# Density of states near the Fermi level and maximum atomic spin moment of crystals of four elements

LDA calculations in Quantum ESPRESSO 7.5 supplied the density of states near the Fermi level and maximum atomic spin moment of the 8 crystals of four elements in the following table. The structures used here come from an earlier relaxation carried out with PBE.

```
crystal     structure  DOS within 0.2 eV of the Fermi level (states/eV per atom)  max. spin moment of an atom (μB)
ZrTi2Cr2N5        R3m                                                      1.095                             0.001
Nb2VCN2          I4mm                                                      0.727                             0.000
RbScCuN2        P-4m2                                                      0.704                             0.001
LiFePd2O4        C2/m                                                      0.503                             1.783
Hf4VCN4           R3m                                                      0.420                             0.001
HfTi2Cr2N5        R3m                                                      0.410                             1.865
Hf2TiCrN4        P2/m                                                      0.367                             1.151
NbFePb2O6      P4/mmm                                                      0.284                             3.150
```

The density of states near the Fermi level and the maximum atomic spin moment broadly run against each other: crystals whose density of states near the Fermi level is higher mostly have a smaller maximum atomic spin moment. An exception is ZrTi2Cr2N5: its density of states near the Fermi level is higher than that of Nb2VCN2 (1.095 states/eV per atom against 0.727 states/eV per atom), yet its maximum atomic spin moment is larger (0.001 μB against 0.000 μB). The maximum atomic spin moment ranges from 0.000 μB for Nb2VCN2 to 3.150 μB for NbFePb2O6.